Point defects in crystals that contain germanium: distance to the site's neighbours and maximum atomic spin moment

This table covers 14 point defects in crystals that contain germanium. The distance to the site's neighbours and maximum atomic spin moment shown for each were calculated with PBE, with the unnamed plane-wave code as the code.

```
crystal,crystal structure,defect,mean distance to neighbours (Å),max. spin moment of an atom (μB)
Si3GeO8,P2/m,"Bi-doped, cell of 48 atoms",2.134,0.142
K2GeAs2,Ibam,"Sn-doped, cell of 30 atoms",2.709,0.162
CrWSi2Ge2,Amm2,"Ni-doped, cell of 36 atoms",2.614,0.204
GeSnP4O14,P1,25% Si,1.629,0.219
Si5GeN8,Pm,"C-doped, cell of 42 atoms",1.834,0.377
Si3Ge3N8,P-6,6.25% C,1.834,0.384
Si2GeO6,C2,16.7% N,1.780,0.546
Co2Ni2SiGe,Pm,12.5% Pt,2.642,0.597
MgGeSnO5,Amm2,"N-doped, cell of 48 atoms",2.050,0.642
SiGeSnN4,Pm,"V-doped, cell of 28 atoms",1.869,0.643
Co3NiSiGe,Pm,16.7% Pd,2.650,0.770
CoNiGe2,Pmc2_1,"12.5% Fe, +2% biaxial strain in the (100) plane",2.585,1.028
ScFeGe,P-62m,"Cr-doped, cell of 27 atoms",2.587,2.355
Ge,R-3,"2.5% Mn, +2.4% biaxial strain in the (0001) plane",2.566,3.378
```

The distance to the site's neighbours is largest for Sn-doped K2GeAs2 (2.709 Å) and smallest for GeSnP4O14 with 25% Si (1.629 Å). Comparing the distance to the site's neighbours with the maximum atomic spin moment across the table shows no clear pattern. With distances to the site's neighbours of 2.585 Å and 2.566 Å, CoNiGe2 with 12.5% Fe and Ge with 2.5% Mn are almost level, but the maximum atomic spin moment separates them clearly: 1.028 μB against 3.378 μB.